Density, volume per atom, band gap and formation energy of crystals of space group Fmmm, calculated values

Calculated values of the density, volume per atom, band gap and formation energy are reported here for 10 crystals of space group Fmmm. All calculations used r2SCAN as implemented in GPAW 26.7.0.

| crystal | density (g/cm³) | volume per atom (Å³) | band gap (eV) | formation energy (eV/atom) |
|---|---|---|---|---|
| Sc2PCl | 3.2 | 20.278 | 0.000 | -1.34 |
| Al2TeS | 3.5 | 25.682 | 0.000 | -0.39 |
| Ti4Si3Ge | 4.9 | 14.830 | 0.000 | -0.50 |
| HfTi7Si8 | 5.1 | 14.880 | 0.000 | -0.51 |
| Cs2Pd3Se4 | 5.6 | 29.538 | 1.230 | -0.86 |
| GaInTeSe | 5.7 | 28.581 | 0.000 | -0.46 |
| In2TeSe | 5.9 | 30.789 | 0.147 | -0.46 |
| Cs2Pd2PtSe4 | 6.2 | 29.616 | 1.245 | -0.86 |
| Cs2PdPt2Se4 | 6.7 | 29.747 | 1.006 | -0.86 |
| Cs2Pt3Se4 | 7.2 | 29.820 | 1.510 | -0.85 |

Averaged over the 4 crystals that contain caesium, the band gap is 1.248 eV. For the remaining crystals the mean is 0.024 eV. The table shows a tendency for band gap and density to increase together: where the band gap is larger, the density is mostly higher. The tendency does not hold for Cs2Pd3Se4 compared with In2TeSe. Although the band gap of Cs2Pd3Se4 is larger, 1.230 eV as opposed to 0.147 eV, its density of 5.6 g/cm³ is lower than the 5.9 g/cm³ of In2TeSe.